### Crystals that contain silicon and their formation energy and minimum optical phonon frequency

The table below covers 7 crystals that contain silicon. The formation energy and minimum optical phonon frequency in it were calculated with PBEsol, using GPAW.

\begin{tabular}{lrrr}
\hline
crystal & structure & formation energy (eV/atom) & min. optical phonon at Γ (cm⁻¹) \\
\hline
FeRu2Si & Heusler & -0.352 & 224.45 \\
TiSi2C3 & I-4m2 & -0.084 & 208.21 \\
Ti2SiGe & P-6m2 & -0.437 & 181.41 \\
Ru2SiGe & P2\_1 & -0.492 & 135.02 \\
BaSi2 & CdI2 type & -0.415 & 143.82 \\
Ni2ReSi & Heusler & 0.063 & 163.42 \\
TaSi2 & P6\_222 & -0.577 & 104.94 \\
\hline
\end{tabular}

Among these crystals, Ni2ReSi has the highest formation energy, 0.063 eV/atom, while TaSi2 has the lowest, −0.577 eV/atom. Now compare minimum optical phonon frequency with formation energy: crystals with a higher minimum optical phonon frequency mostly have a higher formation energy too. If you compare FeRu2Si with Ni2ReSi, it goes against the trend. FeRu2Si has the higher minimum optical phonon frequency (224.45 cm⁻¹ against 163.42 cm⁻¹), and still its formation energy (−0.352 eV/atom) is lower than that of Ni2ReSi (0.063 eV/atom).